## Calculated Poisson's ratio and mean nearest-neighbour distance of crystals that contain titanium

The Poisson's ratio and mean nearest-neighbour distance reported here for 19 crystals that contain titanium are calculated values. They were obtained with the unnamed code, using HSE06.

```
crystal      structure  Poisson's ratio  mean nearest-neighbour distance (Å)
ZrTiAg          P4/nmm           0.3156                                2.851
Ti3Ag5            Amm2           0.3304                                2.838
TiNbAl2         P4/mmm           0.2550                                2.815
TiAl            P4/mmm           0.2188                                2.813
Zr2Ti2CuAg        P4mm           0.3204                                2.804
Ti2In         P6_3/mmc           0.2677                                2.763
TiAl10W           P312           0.2311                                2.761
TiPd7            Fm-3m           0.3407                                2.759
ZrTiCu          P4/nmm           0.3171                                2.724
Ti2Co3PtIr2       C2/m           0.2405                                2.610
TiAl5Ir         P4/mmm           0.2651                                2.581
TiAl5Rh         P4/mmm           0.2554                                2.572
ZrTiNi2Ge2       P-4m2           0.2549                                2.469
ZrTi3Ni4Ge4      P-43m           0.2564                                2.438
Ti3Co4Pt          R-3m           0.3379                                2.392
HfTi3CN3         Pm-3m           0.2247                                2.162
TiMo3N4          P-3m1           0.2439                                2.136
Ti7NbC4            R3m           0.2980                                2.088
TiMoN             Imma           0.3196                                2.028
```

Within this set, the mean nearest-neighbour distances and Poisson's ratios show no evident correlation. Ti3Ag5 and TiNbAl2 have nearly the same mean nearest-neighbour distance (2.838 Å and 2.815 Å), but their Poisson's ratios differ clearly (0.3304 and 0.2550).

Whether every one of these crystals can be synthesised cannot be determined from such calculations, and some are known only as hypothetical structures.